**Calculated ionisation energy, minimum direct gap and electron affinity of films that contain silicon**

For 14 films that contain silicon, the ionisation energy, minimum direct gap and electron affinity were calculated with HSE06 using VASP, and the results are given in the table. The crystal structures had previously been relaxed with PBE.

| crystal | crystal structure | film | ionisation energy (eV) | minimum direct gap (eV) | electron affinity (eV) |
|---|---|---|---|---|---|
| Si3S2O4(100) | – | 8 Å, S at the surface | 7.5 | 6.00 | 1.6 |
| MgSiN2(010) | Pna2_1 | 9.7 Å | 6.4 | 4.35 | 2.2 |
| HfSiO4(110) | F-43m | 5.9 Å | 8.9 | 6.13 | 2.8 |
| Si3Ge(010) | P2_1/m | 5.8 Å, H-capped | 5.6 | 3.15 | 2.8 |
| SiGe2(100) | Pmn2_1 | 8.0 Å, H-capped | 5.0 | 1.96 | 3.0 |
| Si2GeSn(11-20) | P3m1 | 8.2 Å, H-capped | 5.1 | 2.42 | 3.1 |
| TiSiC2(11-20) | P3m1 | 6.4 Å | 4.9 | 1.73 | 3.2 |
| Si3Ge2Sn(100) | Imm2 | 8.1 Å, H-capped | 4.9 | 1.57 | 3.3 |
| Si2Sn(100) | C2/m | 18.5 Å, H-capped | 4.8 | 1.13 | 3.6 |
| Si5SnC6(10-10) | P31m | 14.3 Å | 6.4 | 3.00 | 3.8 |
| SiGe2Sn(100) | C2/m | 20.5 Å, H-capped | 4.6 | 0.68 | 4.0 |
| SiGeO4(010) | P2_12_12 | 7.0 Å | 8.5 | 4.47 | 4.0 |
| Ru2SiGe(001) | P2_1 | 9.7 Å | 4.9 | 0.56 | 4.5 |
| Si2PbC3(100) | Imm2 | 9.8 Å | 5.5 | 1.32 | 4.6 |

- Crystals with a larger electron affinity tend to have a smaller minimum direct gap.
- One deviation is seen for SiGeO4(010) compared with SiGe2(100): the electron affinity is larger for SiGeO4(010) (4.0 eV) than for SiGe2(100) (3.0 eV), whereas the minimum direct gap of SiGeO4(010) (4.47 eV) is larger than that of SiGe2(100) (1.96 eV).
- The largest electron affinity in the table is found for Si2PbC3(100) (4.6 eV), and the smallest electron affinity for Si3S2O4(100) (1.6 eV).